## Calculated ionisation energy, electron affinity and minimum direct gap of films that contain gallium

For 9 films that contain gallium, the ionisation energy, electron affinity and minimum direct gap were computed with HSE06, using VASP. The results are given in the table. The crystal structures had been relaxed with r2SCAN before these calculations.

| crystal | crystal structure | film | ionisation energy (eV) | electron affinity (eV) | minimum direct gap (eV) |
|---|---|---|---|---|---|
| GaIn2Sb3(010) | Imm2 | 13.5 Å | 4.80 | 3.9 | 1.0 |
| GaInSb2(11-20) | R3m | 6.8 Å | 4.98 | 4.3 | 1.0 |
| Al2Ga3Sb5(100) | Imm2 | 8.7 Å | 5.08 | 3.8 | 1.3 |
| AlGa2SbAs2(11-20) | P3m1 | 10.3 Å | 5.27 | 4.0 | 1.6 |
| Ga2GeS(110) | I-42d | 11.9 Å | 5.28 | 3.7 | 1.6 |
| Al4GaSb2As3(11-20) | R3m | 4.2 Å | 5.84 | 3.5 | 2.5 |
| AlGa3InP5(11-20) | R3m | 5.9 Å | 5.89 | 4.7 | 1.3 |
| Al3Ga2As5(11-20) | R3m | 4.0 Å | 5.95 | 3.4 | 2.7 |
| GaTlSe2(100) | I4/mcm | 8.0 Å | 6.37 | 4.9 | 1.7 |

Crystals with a larger minimum direct gap mostly have a higher ionisation energy as well, though this is a tendency and not a strict rule. AlGa2SbAs2(11-20) and AlGa3InP5(11-20) go against this trend. AlGa2SbAs2(11-20) has the larger minimum direct gap of the two (1.6 eV against 1.3 eV), yet its ionisation energy (5.27 eV) is lower than that of AlGa3InP5(11-20) (5.89 eV). The ionisation energy ranges from 4.80 eV for GaIn2Sb3(010) to 6.37 eV for GaTlSe2(100).